PBEsol calculations in Quantum ESPRESSO give the bulk modulus, isotopically pure lattice thermal conductivity at 300 K, Grüneisen parameter and linear thermal expansion coefficient at 300 K of the 7 crystals of two elements listed here.

```
crystal  structure  bulk modulus (GPa)  lattice thermal conductivity at 300 K, single isotopes (W/(m K))  Grüneisen parameter at 300 K  linear thermal expansion at 300 K (×10⁻⁶/K)
AlN       P4_2/mnm                 190                                                            221.14                           0.7                                            3
RuAs2         Pnnm                 170                                                             38.27                           1.4                                            6
CaSe     rock salt                  53                                                             16.38                           1.5                                           15
NaF      rock salt                  49                                                             15.33                           1.6                                           32
SrO      rock salt                  94                                                             12.16                           1.6                                           13
CaTe     rock salt                  41                                                             10.61                           1.5                                           16
CdAs2       I4_122                  45                                                              3.02                           0.6                                            7
```

A higher bulk modulus tends to go with a higher isotopically pure lattice thermal conductivity at 300 K. Against this tendency, SrO has a higher bulk modulus than CaSe (94 GPa against 53 GPa) and yet a lower isotopically pure lattice thermal conductivity at 300 K (12.16 W/(m K) against 16.38 W/(m K)). The highest isotopically pure lattice thermal conductivity at 300 K in the table belongs to AlN, 221.14 W/(m K), the lowest to CdAs2, 3.02 W/(m K).